## Table of films with (11-20) faces with their computed surface energy and mean nearest-neighbour distance

The table below lists 16 films with (11-20) faces with their surface energy and mean nearest-neighbour distance. All of these values come from PET-OMAD-S calculations run in UPET.

| crystal | crystal structure | film | surface energy (J/m²) | mean nearest-neighbour distance (Å) |
|---|---|---|---|---|
| Mg3HgSeS3(11-20) | P3m1 | 8.3 Å | 0.444 | 2.4229 |
| Al2CS(11-20) | R3m | 3.5 Å | 0.791 | 2.0025 |
| GeS(11-20) | R3m | 9.4 Å | 0.446 | 2.3898 |
| NbN(11-20) | WC type | 10.3 Å | 2.810 | 2.1478 |
| HfTiC(11-20) | R3m | 4.8 Å | 2.699 | 2.0774 |
| AlGaSbP(11-20) | P3m1 | 8.3 Å | 0.479 | 2.4160 |
| GaAs(11-20) | wurtzite | 10.0 Å | 0.588 | 2.4331 |
| MgZn2SeS2(11-20) | P3m1 | 4.0 Å | 0.348 | 2.3035 |
| HfTiN2(11-20) | P-6m2 | 7.6 Å | 2.639 | 2.0548 |
| Y2C(11-20) | R-3m | 9.0 Å | 1.159 | 2.3089 |
| MgTiAu2Ge2(11-20) | R3m | 6.4 Å | 1.183 | 2.5511 |
| ZnHgSeS(11-20) | P3m1 | 8.0 Å | 0.151 | 2.3770 |
| In4As3N(11-20) | R3m | 6.1 Å | 0.464 | 2.4355 |
| Zn3CuAg(11-20) | P3m1 | 4.2 Å | 1.028 | 2.5013 |
| MgO(11-20) | wurtzite | 8.3 Å | 1.474 | 1.9391 |
| AuPt(11-20) | WC type | 6.9 Å | 1.610 | 2.6459 |

Sorting by surface energy tells you little about the mean nearest-neighbour distance. The two don't follow each other in any obvious way in this set. Of all the crystals here, NbN(11-20) has the highest surface energy, at 2.810 J/m², and ZnHgSeS(11-20) has the lowest, at 0.151 J/m². A quick split helps here: the 3 crystals that contain titanium come to 2.174 J/m² in mean surface energy, the others to 0.907 J/m².